### Results for crystals of three elements: minimum direct gaps

This page collects calculated minimum direct gaps for 11 crystals of three elements. The calculations used LDA as implemented in CP2K 2026.2. Structure relaxation was done earlier, with rVV10. Unlike the other columns, the mean atomic mass needs no calculation and follows from the formula.

```
crystal          mean atomic mass (u)  minimum direct gap (eV)
NiPS3 (C2/m)                       37                    0.618
Pb2SeS (Amm2)                     131                    0.779
GeBi2Te4 (R-3m)                   143                    0.490
H9C11O (P-1)                        7                    1.927
AlB2N3 (R32)                       15                    2.123
GeSnO4 (P-3m1)                     43                    1.249
AlB2N3 (Amm2)                      15                    2.582
AlB3P4 (Amm2)                      23                    0.621
ScB3N4 (Amm2)                      17                    0.539
H3CF (P2_1/c)                       7                    7.198
H3CCl (P2_1/c)                     10                    5.133
```

At the two ends of the minimum direct gap range are H3CF, with 7.198 eV, and GeBi2Te4, with 0.490 eV. Crystals with a larger minimum direct gap mostly have a lower mean atomic mass. An exception appears with Pb2SeS, whose minimum direct gap of 0.779 eV exceeds that of ScB3N4 (0.539 eV). Its mean atomic mass, 131 u, is nevertheless higher than that of ScB3N4, 17 u. The 3 crystals that contain carbon have a mean minimum direct gap of 4.753 eV, the others one of 1.125 eV.